This table summarises the maximum zone-centre phonon frequency without LO shift, minimum optical phonon frequency and density of 13 crystals that contain sodium. The values are not measured but were calculated with PET-OMat-S in UPET.

| crystal | structure | max. phonon at Γ, no LO shift (cm⁻¹) | min. optical phonon at Γ (cm⁻¹) | density (g/cm³) |
|---|---|---|---|---|
| Na2YBiSb | P4/nmm | 297.6 | −45.4 | 5.170 |
| NaN3 | R-3m | 2235.5 | 120.3 | 1.775 |
| KNaH2S2 | Pm | 2576.9 | 50.1 | 1.641 |
| NaTaH3O | P-1 | 1735.8 | −331.8 | 5.268 |
| Na2Cu2MoO6 | C2/m | 707.4 | 49.1 | 4.345 |
| NaAgSe | Pnma | 173.7 | 33.8 | 5.283 |
| Na2MoBr3Cl3 | R3m | 307.6 | −52.7 | 2.898 |
| NaYInAg | P4mm | 156.9 | 72.4 | 5.448 |
| Na2NiGeO4 | P-3m1 | 533.9 | −155.0 | 3.729 |
| NaCoO2 | R-3m | 569.2 | 182.1 | 4.919 |
| Na3BiO4 | Cmmm | 530.4 | 36.1 | 5.225 |
| Na2TiMoO6 | Pmm2 | 796.6 | −155.0 | 3.890 |
| NaLiGaH2 | I4mm | 1138.2 | 109.2 | 2.591 |

Of the crystals listed, NaCoO2 has the highest minimum optical phonon frequency, at 182.1 cm⁻¹, and NaTaH3O the lowest minimum optical phonon frequency, at −331.8 cm⁻¹. Comparing the minimum optical phonon frequency with the density across the table reveals no consistent pattern.

In the phonon frequencies tabulated here, a negative entry denotes an imaginary frequency, which indicates that the structure is not stable in this form. These calculations leave open whether each crystal can be prepared. Some of the structures considered are known only on paper.